The electron–phonon coupling constant, electron mean free path at 300 K, Drude plasma energy and phonon-limited resistivity at 300 K given here for 7 crystals of space group I4/mmm were obtained by calculation, with r2SCAN as the method and the unnamed code as the code.

\begin{tabular}{lrrrr}
\hline
crystal & electron–phonon coupling λ & electron mean free path at 300 K (nm) & Drude plasma energy (eV) & resistivity from phonons at 300 K (μΩ cm) \\
\hline
Au & 0.210 & 30 & 9.14 & 2.9 \\
NbRe2 & 0.840 & 5 & 7.81 & 14.8 \\
Cu3Pt & 0.107 & 36 & 6.57 & 2.8 \\
CuRh2 & 0.479 & 4 & 6.26 & 14.4 \\
NbNi3 & 0.176 & 13 & 4.25 & 11.0 \\
LaRh2Ge2 & 0.297 & 9 & 4.06 & 22.1 \\
Ti2Ag & 0.306 & 7 & 3.96 & 22.4 \\
\hline
\end{tabular}

- As a broad tendency, the crystals with a higher phonon-limited resistivity at 300 K are the ones with a lower Drude plasma energy, though not in every case.
- A counterexample appears with NbRe2 and NbNi3: with 14.8 μΩ cm against 11.0 μΩ cm, NbRe2 has the higher phonon-limited resistivity at 300 K, and still its Drude plasma energy is higher, at 7.81 eV compared with 4.25 eV.
- Among all entries, Au shows the highest Drude plasma energy and Ti2Ag the lowest Drude plasma energy, with values of 9.14 eV and 3.96 eV respectively.